The table below lists 7 films with (100) faces with their band gap and ionisation energy, all calculated with HSE06@PBE in GPAW 26.7.0. The crystal structures were not relaxed with the same method. That step had already been done with PBE.

```
crystal          crystal structure              film  band gap (eV)  ionisation energy (eV)
Al4GaAs2P3(100)               Imm2             5.9 Å          1.060                    5.92
Al2GaInN4(100)                 I-4             6.9 Å          1.121                    5.50
Si2Ge(100)                    C2/m  11.8 Å, H-capped          1.580                    4.91
AlGa4P5(100)                  Imm2             7.8 Å          2.029                    5.91
Zn2CdS3(100)                 I-4m2             3.9 Å          3.391                    6.72
ZrO2(100)                 P4_2/nmc             9.0 Å          4.727                    6.25
HfO2(100)                 P4_2/mnm             9.7 Å          5.979                    8.98
```

There is a general tendency for the ionisation energy to be higher in crystals whose band gap is larger. Not every pair follows this. Although Si2Ge(100) has a larger band gap than Al4GaAs2P3(100) (1.580 eV against 1.060 eV), its ionisation energy is lower (4.91 eV against 5.92 eV). For the 3 crystals that contain gallium, the mean band gap comes to 1.403 eV. The remaining crystals average 3.919 eV.